Band gap, volume per atom, density and effective electron mass across crystals of space group Cm

So we have 19 crystals of space group Cm. For each, the table shows the band gap, volume per atom, density and effective electron mass, calculated with r2SCAN. The code was VASP 6.6.1.

| crystal | band gap (eV) | volume per atom (Å³) | density (g/cm³) | electron mass (mₑ) |
|---|---|---|---|---|
| AlIn5As6 | 0.4 | 27.475 | 5.29 | 0.031 |
| AlGaIn2Sb3As | 0.4 | 30.365 | 5.24 | 0.036 |
| Zn2Hg3Se2S3 | 0.4 | 24.521 | 6.68 | 0.055 |
| GaIn2AsP2 | 0.8 | 24.667 | 4.89 | 0.066 |
| AlGaIn3As3P2 | 0.9 | 24.909 | 4.85 | 0.072 |
| Zn2Cd2HgTe5 | 0.9 | 32.458 | 6.11 | 0.076 |
| Al2GaCd3As3Se3 | 1.3 | 25.445 | 5.02 | 0.097 |
| AlIn2AsP2 | 1.4 | 24.618 | 4.42 | 0.105 |
| ZnBeHgTe3 | 1.3 | 28.421 | 6.41 | 0.116 |
| Cd5HgS6 | 1.2 | 25.570 | 5.17 | 0.129 |
| Zn2Cd3HgS6 | 1.4 | 23.471 | 5.08 | 0.150 |
| Al3GaSe6 | 1.4 | 22.248 | 4.66 | 0.161 |
| Al2Ga4SbAs3P2 | 0.8 | 22.896 | 4.48 | 0.164 |
| Zn4SeS3 | 2.4 | 20.302 | 4.46 | 0.178 |
| Al2Ga2InN5 | 2.1 | 11.723 | 5.36 | 0.217 |
| Y3Sc2AlN6 | 0.7 | 12.693 | 5.10 | 0.253 |
| Y3AlN4 | 2.2 | 15.729 | 4.62 | 0.330 |
| Ba4Y2ScAlSe10 | 1.9 | 29.631 | 4.95 | 0.500 |
| Ta4Nb2O15 | 3.2 | 12.897 | 7.05 | 1.811 |

- Put the effective electron mass next to the band gap. Mostly, when one goes up, so does the other.
- The trend isn't perfect. Compare Y3Sc2AlN6 with AlIn2AsP2. Effective electron mass: 0.253 mₑ and 0.105 mₑ. Band gap: 0.7 eV and 1.4 eV. So Y3Sc2AlN6 has the larger effective electron mass, but its band gap is smaller.
- Same thing with Al2Ga4SbAs3P2 and Al2GaCd3As3Se3. Look at effective electron mass first. Al2Ga4SbAs3P2 is at 0.164 mₑ and Al2GaCd3As3Se3 is at 0.097 mₑ, so Al2Ga4SbAs3P2 has the larger effective electron mass. Now band gap. Al2Ga4SbAs3P2 is at 0.8 eV and Al2GaCd3As3Se3 is at 1.3 eV. So the band gap of Al2Ga4SbAs3P2 is smaller.
- Split the table. The 7 crystals that contain arsenic have a mean band gap of 0.9 eV. The others have 1.6 eV.